For 15 crystals that contain carbon, the mean nearest-neighbour distance and product of resistivity and mean free path were calculated with PBE. The calculations were done in VASP 6.6.1. The table shows the results.

```
crystal   structure  mean nearest-neighbour distance (Å)  resistivity × mean free path (×10⁻¹⁶ Ω m²)
LuFeC2         Amm2                               1.8198                                      17.866
TaSiC2        P-4m2                               1.9773                                      10.797
NbCrCN         P3m1                               2.1036                                      12.824
Ti3CN2        P-3m1                               2.1278                                       7.750
Ta2VC3         Immm                               2.1761                                       8.153
TiTaWC3        Imm2                               2.1821                                       8.274
Nb3CN2         Immm                               2.1868                                       7.267
NbW2CN2        P3m1                               2.1892                                      13.167
HfWCN          P3m1                               2.2220                                      15.715
TaMoC2        P-3m1                               2.2336                                       9.098
Hf2NbCN2       Imm2                               2.2366                                       9.409
TaNb2C3        Immm                               2.2369                                       8.073
HfTa2C3        Immm                               2.2528                                       9.623
Hf3CN2         Immm                               2.2759                                       9.500
Zr3CN2         Immm                               2.3073                                       9.562
```

There is no obvious pattern linking the product of resistivity and mean free path to the mean nearest-neighbour distance in these data. The table spans values of the product of resistivity and mean free path from 7.267 ×10⁻¹⁶ Ω m² to 17.866 ×10⁻¹⁶ Ω m². The top value is found for LuFeC2. The bottom value is found for Nb3CN2.